## Crystals of four elements: volume per atom, elastic constant C13, elastic constant C44 and elastic constant C33

For 14 crystals of four elements, the volume per atom, elastic constant C13, elastic constant C44 and elastic constant C33 were calculated with MACE-MPA-0 in MACE, and the results are collected in the table.

| crystal | structure | volume per atom (Å³) | C13 (GPa) | C44 (GPa) | C33 (GPa) |
|---|---|---|---|---|---|
| Ga2AgAuO4 | P-6m2 | 12.6 | 81.68 | 29.26 | 379 |
| Sc3AlInN5 | R3m | 11.2 | 91.69 | 106.54 | 378 |
| Mg2ScAl3O8 | R-3m | 10.3 | 88.95 | 76.37 | 363 |
| ZrHf2NbO8 | I-42m | 11.4 | 102.42 | 2.00 | 320 |
| MgZnSi2O6 | R3 | 9.2 | 71.85 | 55.92 | 288 |
| TiAl2PbO6 | P4/mmm | 10.4 | 105.70 | 79.19 | 264 |
| La2MnAlO6 | P4/mmm | 11.7 | 128.45 | 101.12 | 238 |
| Zr2NiPtSn2 | R3m | 20.6 | 90.39 | 58.53 | 219 |
| Nb4ZnPbC2 | P-6m2 | 15.8 | 91.27 | 50.82 | 188 |
| Al3InAs2N2 | P3m1 | 17.6 | 65.66 | 30.09 | 166 |
| Mn3GaFe3Ge | P4mm | 12.4 | 101.23 | 102.99 | 141 |
| NbPbAsO6 | P312 | 14.3 | 48.01 | 30.12 | 109 |
| Li2Fe2AsP | P4mm | 13.9 | 40.80 | 32.55 | 109 |
| ZnAu2Sn2Pb | R3m | 25.2 | 44.01 | 8.84 | 51 |

The volume per atom ranges from 9.2 Å³ for MgZnSi2O6 to 25.2 Å³ for ZnAu2Sn2Pb. Crystals with a larger volume per atom tend to have a lower elastic constant C33. One counterexample is Ga2AgAuO4, whose volume per atom of 12.6 Å³ is larger than that of TiAl2PbO6 (10.4 Å³), although its elastic constant C33, 379 GPa, is higher than the 264 GPa of TiAl2PbO6. The 7 crystals that contain oxygen have a mean volume per atom of 11.4 Å³, compared with 16.7 Å³ for the others.